**Distance to the site's neighbours, density of states near the Fermi level and change in volume per atom for point defects in crystals that contain platinum**

We calculated the distance to the site's neighbours, density of states near the Fermi level and change in volume per atom of 14 point defects in crystals that contain platinum. The method was PBE+D3(BJ), and the program was VASP. The results are in the table.

```
crystal     crystal structure                                                                defect  mean distance to neighbours (Å)  DOS within 0.4 eV of the Fermi level (states/eV per atom)  change in volume (%)
PtTe                     R-3m                                            Au-doped, cell of 28 atoms                           2.7241                                                        0.4                  0.44
Pt5Te2Se7S                 Cm                                                              14.3% Cl                           2.6007                                                        0.4                  1.25
Pt4Te4Se3S               P3m1                                                              8.33% As                           2.5349                                                        0.3                 -0.94
PtTe2               CdI2 type                                                              8.33% Sb                           2.6968                                                        0.3                 -0.50
Pt3TeSe5                 P3m1                                            Bi-doped, cell of 36 atoms                           2.7593                                                        0.3                  1.51
PtTeSe                   P3m1                                                               11.1% P                           2.4527                                                        0.3                 -1.15
TiPtSnSe6                P3m1                                            Cl-doped, cell of 36 atoms                           2.7649                                                        0.3                  0.63
PtTeS                    P3m1                                                                25% Sb                           2.6653                                                        0.3                  5.95
Pt3Te2Se4                P3m1                                            As-doped, cell of 36 atoms                           2.5238                                                        0.3                 -1.05
HfPtTeSe3                P3m1                       8.33% P, −1% biaxial strain in the (0001) plane                           2.3849                                                        0.3                 -1.02
PtSe2               CdI2 type  Sn-doped, +2.4% biaxial strain in the (0001) plane, cell of 27 atoms                           2.7023                                                        0.3                  2.65
TiPtTe3S                   Pm                                            Se-doped, cell of 24 atoms                           2.5948                                                        0.3                 -1.20
HfPtSe3S                 P3m1                                             P-doped, cell of 24 atoms                           2.3599                                                        0.2                 -2.05
PtSeS                    P3m1                                             P-doped, cell of 27 atoms                           2.4203                                                        0.2                 -0.75
```

Change in volume per atom and distance to the site's neighbours tended to rise together. A larger change in volume per atom usually came with a larger distance to the site's neighbours. PtTeS with 25% Sb went against this. Its change in volume per atom was larger than that of Cl-doped TiPtSnSe6 (5.95 % against 0.63 %). Yet its distance to the site's neighbours was smaller: 2.6653 Å against 2.7649 Å. Likewise, P-doped PtSeS did not follow the pattern when set against Se-doped TiPtTe3S. Its change in volume per atom was larger: -0.75 % compared with -1.20 %. Its distance to the site's neighbours was nevertheless smaller: 2.4203 Å compared with 2.5948 Å. The change in volume per atom was largest for PtTeS with 25% Sb (5.95 %) and smallest for P-doped HfPtSe3S (-2.05 %).